The table lists substitution energy, distance to the site's neighbours and change in volume per atom for 8 point defects in crystals that contain cobalt, calculated with LDA in VASP.

\begin{tabular}{lrrrrr}
\hline
crystal & crystal structure & defect & substitution energy (eV) & mean distance to neighbours (Å) & change in volume (\%) \\
\hline
CoSi2 & fluorite & Ni-doped, cell of 24 atoms & 0.1 & 2.32 & 0.24 \\
Co3NiSi8 & Pm-3m & Sn-doped, cell of 24 atoms & 1.6 & 2.41 & 3.24 \\
Al2CoCu & Cmmm & Au-doped, cell of 36 atoms & 0.1 & 2.52 & 1.70 \\
Al6Co & R-3m & Sn-doped, cell of 28 atoms & 0.9 & 2.52 & 2.23 \\
TiTaCo6 & P4/mmm & Hf-doped, cell of 32 atoms & 0.1 & 2.54 & 0.52 \\
Cr3Co3Ir2 & P-6m2 & Mo-doped, cell of 24 atoms & 0.3 & 2.56 & 2.21 \\
Co2Pd & CdI2 type & Ga-doped, cell of 27 atoms & -1.1 & 2.58 & 0.70 \\
Al10CoMo & R-3 & Ga-doped, cell of 48 atoms & 1.7 & 2.79 & 1.73 \\
\hline
\end{tabular}

On the whole, substitution energy follows change in volume per atom: the larger the change in volume per atom, the higher the substitution energy, with exceptions. Compare Sn-doped Al6Co and Ga-doped Al10CoMo. Sn-doped Al6Co has a larger change in volume per atom (2.23 % vs 1.73 %), but its substitution energy is lower: 0.9 eV vs 1.7 eV.